### Calculated electron affinity, minimum direct gap, surface energy and mean nearest-neighbour distance of films with (100) faces

In this exercise we work with 6 films with (100) faces, whose electron affinity, minimum direct gap, surface energy and mean nearest-neighbour distance were computed at the PBE level in the unnamed plane-wave code.

| crystal | crystal structure | film | electron affinity (eV) | minimum direct gap (eV) | surface energy (J/m²) | mean nearest-neighbour distance (Å) |
|---|---|---|---|---|---|---|
| Ga6Sb2AsP3(100) | C2 | 6.1 Å | 4.57 | 0.5 | 0.53 | 2.4332 |
| LiSiNO(100) | Pca2_1 | 13.1 Å | 2.37 | 3.7 | 1.52 | 1.7090 |
| HfWO4(100) | P-1 | 5.0 Å | 3.10 | 0.4 | 1.68 | 1.9905 |
| ZnSiO3(100) | C2/m | 14.9 Å | 5.00 | 1.4 | 1.44 | 1.7966 |
| SnSiO4(100) | I-4 | 10.5 Å | 5.47 | 2.5 | 0.71 | 1.7015 |
| SnO2(100) | rutile | 12.1 Å | 6.66 | 1.3 | 1.06 | 2.0621 |

Minimum direct gap and mean nearest-neighbour distance tend to move in opposite directions here, a larger minimum direct gap mostly coming with a smaller mean nearest-neighbour distance. Ga6Sb2AsP3(100) runs against this trend. Its minimum direct gap is larger than that of HfWO4(100) (0.5 eV against 0.4 eV), yet its mean nearest-neighbour distance is larger (2.4332 Å against 1.9905 Å).